Effective electron mass and band gap for a set of crystals of space group I-4m2

Below are 7 crystals of space group I-4m2 with their effective electron mass and band gap. The values come from PBEsol calculations run in Quantum ESPRESSO.

| crystal | electron mass (mₑ) | band gap (eV) |
|---|---|---|
| ZrHfSi2O8 | 1.9 | 4.776 |
| Mg4CdO5 | 0.3 | 1.793 |
| YAl2In2N5 | 0.2 | 0.928 |
| Al5SbAs4 | 0.3 | 1.054 |
| AlGa2N3 | 0.2 | 2.391 |
| LaTaGe2O8 | 0.4 | 3.037 |
| Mg3Hg2S5 | 0.2 | 0.950 |

- Among these crystals, ZrHfSi2O8 has the largest band gap (4.776 eV) and YAl2In2N5 the smallest band gap (0.928 eV).
- As a rule here, the band gap is larger in crystals whose effective electron mass is larger.
- Al5SbAs4 and AlGa2N3 go against this. Although Al5SbAs4 has the larger effective electron mass of the two (0.3 mₑ and 0.2 mₑ), its band gap of 1.054 eV is smaller than the 2.391 eV of AlGa2N3.
- Splitting the table helps here. The 3 crystals that contain oxygen have a mean band gap of 3.202 eV, the others one of 1.331 eV.